Crystals that contain selenium: computed density, volume per atom and formation energy

For 10 crystals that contain selenium we compute the density, volume per atom and formation energy with rev-vdW-DF2 in VASP 6.6.1. The table gives the values. The column for the mean atomic mass follows from each formula and needs no calculation.

```
crystal            density (g/cm³)  volume per atom (Å³)  mean atomic mass (u)  formation energy (eV/atom)
GeSn2Se6 (C2/m)              5.733                 25.23                  87.1                     −0.2545
ZrSnSe2S2 (Cm)               4.870                 24.55                  72.0                     −0.9167
Ga8Se7S (Pm)                 4.838                 24.51                  71.4                     −0.5838
Ga4Se3S (Cm)                 4.718                 24.10                  68.5                     −0.6039
NbWTe2Se2 (P-6m2)            8.135                 23.47                 115.0                     −0.4670
V4Te5Se3 (P3m1)              6.396                 23.34                  89.9                     −0.4449
VSe4 (C2/c)                  5.364                 22.71                  73.4                     −0.4056
Re4Te5SeS2 (P3m1)            9.630                 21.93                 127.2                      0.0562
Nb2TeSeS2 (P3m1)             5.825                 21.69                  76.1                     −0.9220
Pt3TeSe4S (Cm)               9.188                 21.30                 117.9                     −0.3755
```

The table shows a tendency for the density to increase with the mean atomic mass. GeSn2Se6 departs from this tendency. Its mean atomic mass is higher than that of Nb2TeSeS2 (87.1 u against 76.1 u), but its density is lower (5.733 g/cm³ against 5.825 g/cm³). Among the crystals, Re4Te5SeS2 reaches the highest density with 9.630 g/cm³, while Ga4Se3S shows the lowest density with 4.718 g/cm³.